Crystals of the Cu3Au type that contain magnesium and their Fermi velocity and density of states near the Fermi level

The Fermi velocity and density of states near the Fermi level given here for 6 crystals of the Cu3Au type that contain magnesium are calculated values, obtained with LDA in GPAW 26.7.0.

```
crystal  mean Fermi velocity (×10⁵ m/s)  DOS within 0.2 eV of the Fermi level (states/eV per atom)
MgIn3                              13.1                                                        0.4
MgAg3                              12.0                                                        0.3
Mg3Cd                              10.6                                                        0.4
Mg3Ni                               7.7                                                        0.4
LuMg3                               5.3                                                        0.8
Mg3Sc                               4.2                                                        0.9
```

Among the crystals listed, MgIn3 has the highest Fermi velocity, at 13.1 ×10⁵ m/s, and Mg3Sc the lowest, at 4.2 ×10⁵ m/s. A general tendency is observed for the density of states near the Fermi level to fall as the Fermi velocity rises. The tendency is not followed by MgIn3 and MgAg3. Although the Fermi velocity of MgIn3 is higher (13.1 ×10⁵ m/s against 12.0 ×10⁵ m/s), its density of states near the Fermi level is higher than that of MgAg3 (0.4 states/eV per atom against 0.3 states/eV per atom).